Calculated maximum atomic spin moment and density of states near the Fermi level of films that contain copper

The values below are calculated, not measured. They give the maximum atomic spin moment and density of states near the Fermi level of 15 films that contain copper, from PBE runs in Quantum ESPRESSO 7.5.

| crystal | crystal structure | film | max. spin moment of an atom (μB) | DOS within 0.2 eV of the Fermi level (states/eV per atom) |
|---|---|---|---|---|
| MnCuSe2(11-20) | R-3m | 7.4 Å | 3.966 | 0.3 |
| MnCu(11-20) | R-3m | 7.7 Å | 3.816 | 0.8 |
| CrCuF4(100) | Cmmm | 6.8 Å | 2.817 | 0.6 |
| Fe2CuAuBi2(001) | – | 8 Å, Bi at the surface | 2.770 | 1.1 |
| CoNi2Cu(110) | P4mm | 7.1 Å | 1.956 | 1.4 |
| CoNiCuIr(110) | Pmm2 | 6.4 Å | 1.948 | 1.3 |
| Co3NiCu(010) | Imm2 | 7.1 Å | 1.921 | 1.1 |
| Co3Cu2(001) | Immm | 6.3 Å | 1.834 | 0.9 |
| BaCoCuAs2(100) | I-4m2 | 8.3 Å | 1.240 | 0.7 |
| VCoCu(100) | I4mm | 7.5 Å | 1.111 | 1.1 |
| NiCu(11-20) | R-3m | 7.5 Å | 0.564 | 1.1 |
| Ni2Cu5(11-20) | R-3m | 6.3 Å | 0.505 | 0.7 |
| Ti3CuSi2(100) | – | 10 Å, Cu at the surface | 0.458 | 0.8 |
| Cu3SeO2(101) | – | 8 Å, Se at the surface | 0.313 | 0.5 |
| CuRh2(101) | I4/mcm | 5.5 Å | 0.184 | 1.8 |

Of all crystals here, MnCuSe2(11-20) has the largest maximum atomic spin moment. Its value is 3.966 μB. The smallest maximum atomic spin moment belongs to CuRh2(101), with 0.184 μB. The maximum atomic spin moment does not follow the density of states near the Fermi level in any clear way here.